Iron-doped crystals: change in volume per atom, gap between filled and empty levels and substitution energy

This table gives calculated values of change in volume per atom, gap between filled and empty levels and substitution energy for 11 iron-doped crystals. The calculations were done with r2SCAN+rVV10 in the unnamed plane-wave code.

| crystal | crystal structure | defect | change in volume (%) | gap between filled and empty levels (eV) | substitution energy (eV) |
|---|---|---|---|---|---|
| GaN | wurtzite | Fe-doped, cell of 48 atoms | 0.16 | 1.9 | 1.7 |
| GeO2 | P4_12_12 | Fe-doped, cell of 24 atoms | 0.65 | 1.2 | 2.4 |
| In2Si2O7 | C2/m | Fe-doped, cell of 44 atoms | 1.06 | 1.0 | 6.3 |
| SiC | P6_3mc | Fe-doped, cell of 48 atoms | 0.15 | 0.8 | 3.9 |
| MoTe2 | P6_3/mmc | Fe-doped, cell of 24 atoms | 0.14 | 0.2 | 1.8 |
| GaSe | P6_3/mmc | Fe-doped, cell of 32 atoms | -0.11 | 0.1 | 1.8 |
| ZnHgSn2Sb4 | I-4 | Fe-doped, cell of 32 atoms | -2.05 | 0.0 | 1.4 |
| Co3IrSi4 | R3 | Fe-doped, cell of 32 atoms | -1.58 | 0.0 | 0.6 |
| NiMoO4 | P2/c | Fe-doped, cell of 24 atoms | 0.68 | 0.0 | -0.5 |
| MgCrF6 | R-3 | Fe-doped, cell of 32 atoms | -0.20 | 0.0 | 3.1 |
| InSe | R3m | Fe-doped, cell of 28 atoms | -4.33 | 0.0 | 4.2 |

The change in volume per atom and the gap between filled and empty levels tend to rise together in this table, although not without exception. Compare Fe-doped NiMoO4 with Fe-doped MoTe2. Although Fe-doped NiMoO4 has the larger change in volume per atom of the two (0.68 % and 0.14 %), its gap between filled and empty levels of 0.0 eV is smaller than the 0.2 eV of Fe-doped MoTe2. Each defect is neutral, and its energy is given for atoms exchanged with the pure elements.